Calculations with PET-MAD-S 1.6, carried out in UPET, provide the shear modulus, minimum optical phonon frequency, elastic constant C33 and elastic constant C11 of the 9 crystals that contain nitrogen listed below.

```
crystal     structure  shear modulus (GPa)  min. optical phonon at Γ (cm⁻¹)  C33 (GPa)  C11 (GPa)
Si3Ge3N8         R-3m                  216                              160        646      614.4
TiMoCN           P3m1                  151                              183        529      490.7
HfTi2N3        I4/mmm                  147                              132        474      443.1
VWCN              R3m                  118                              204        432      432.2
Ti3TaAl2N2       P3m1                  116                               88        283      282.1
Zr2TaNb2N5        R3m                  105                               83        342      357.8
Zr2SiN4         I-42d                   84                              134        328      270.4
AlGaIn4N6        P3m1                   68                               52        297      245.4
AlIn2As2N       I-4m2                   36                               69        110      141.8
```

In general, crystals with a higher shear modulus also have a higher elastic constant C11, although the relation is not strict. This does not hold for Ti3TaAl2N2 and Zr2TaNb2N5. The shear modulus is 116 GPa for Ti3TaAl2N2 and 105 GPa for Zr2TaNb2N5, whereas the elastic constant C11 is 282.1 GPa for Ti3TaAl2N2 and 357.8 GPa for Zr2TaNb2N5, so that the elastic constant C11 of Ti3TaAl2N2 is lower.

A mean shear modulus of 73 GPa is obtained for the 3 crystals that contain aluminium, against 137 GPa for all others. The highest shear modulus in the table belongs to Si3Ge3N8 (216 GPa). The lowest belongs to AlIn2As2N (36 GPa).